**Crystals that contain silicon: density of states near the Fermi level and mean nearest-neighbour distance from calculation**

The table below lists the density of states near the Fermi level and mean nearest-neighbour distance of 19 crystals that contain silicon, all calculated with r2SCAN+SOC in the unnamed plane-wave code.

| crystal | DOS within 0.2 eV of the Fermi level (states/eV per atom) | mean nearest-neighbour distance (Å) |
|---|---|---|
| Si2SnPb5 (P3m1) | 0.2 | 2.7208 |
| ZrSi2 (Cmcm) | 0.2 | 2.5714 |
| ThCu2Si2 (P4/nmm) | 0.2 | 2.5415 |
| NbW2Si6 (Fmmm) | 0.3 | 2.6200 |
| Zr2WSi2 (P4/mbm) | 0.3 | 2.5625 |
| LaIrSi3 (I4mm) | 0.3 | 2.5394 |
| VW2Si6 (Fmmm) | 0.3 | 2.5728 |
| ZrTaCo4Si4 (Cmmm) | 0.4 | 2.3328 |
| NbSiC (P4/nmm) | 0.4 | 1.9612 |
| WMoSiC (Pmm2) | 0.4 | 2.2849 |
| Ca6SiBiN2 (Fm-3m) | 0.5 | 2.6155 |
| HfTa3Si2 (Fmm2) | 0.5 | 2.6211 |
| ThSi (Pnma) | 0.6 | 2.8406 |
| ZrTa3Si2 (Fmm2) | 0.6 | 2.6309 |
| Zr3WSi2 (Fmm2) | 0.6 | 2.6849 |
| RuSi (Pnma) | 0.6 | 2.4364 |
| ThSi2 (fluorite) | 0.7 | 2.9483 |
| Ta3SiGe4 (P-43m) | 0.7 | 2.4559 |
| Ta3MoSi2 (Fmm2) | 0.7 | 2.5779 |

At the top stands ThSi2, whose mean nearest-neighbour distance of 2.9483 Å is the largest in the table. At the other end lies NbSiC, at 1.9612 Å. There is no obvious trend linking mean nearest-neighbour distance to density of states near the Fermi level among these crystals.